This table covers 11 crystals that contain nitrogen. Listed are band gaps, calculated at the PBE0 level with VASP 6.6.1. Before the calculations, each structure was relaxed with PBEsol. Mean atomic mass comes directly from the chemical formula, not from the calculations.

```
crystal,structure,band gap (eV),mean atomic mass (u)
Ge3N4,I-43d,4.16,39.1
Al2Ga4As5N,P3m1,0.61,60.1
Ti2N2O,Cmc2_1,3.94,27.9
GaAl3N4,P-43m,5.38,25.8
Sc2AlGa3N6,P3m1,3.35,34.2
GaAlN2,R3m,4.75,31.2
ScAlN2,P-3m1,2.01,25.0
Sr5CaBi2N2,I4/mmm,1.43,92.4
Al3InN4,P-43m,4.50,31.5
AlGa4As4N,I-4m2,1.59,62.0
Cu4NF,P-43m,1.86,47.9
```

GaAl3N4 has the largest band gap, 5.38 eV, and Al2Ga4As5N the smallest, 0.61 eV. Mean atomic mass and band gap tend to move in opposite directions: where mean atomic mass is higher, band gap is usually smaller. Al3InN4 and ScAlN2 do not fit this pattern. Mean atomic mass is higher for Al3InN4 (31.5 u against 25.0 u), while its band gap is larger (4.50 eV against 2.01 eV).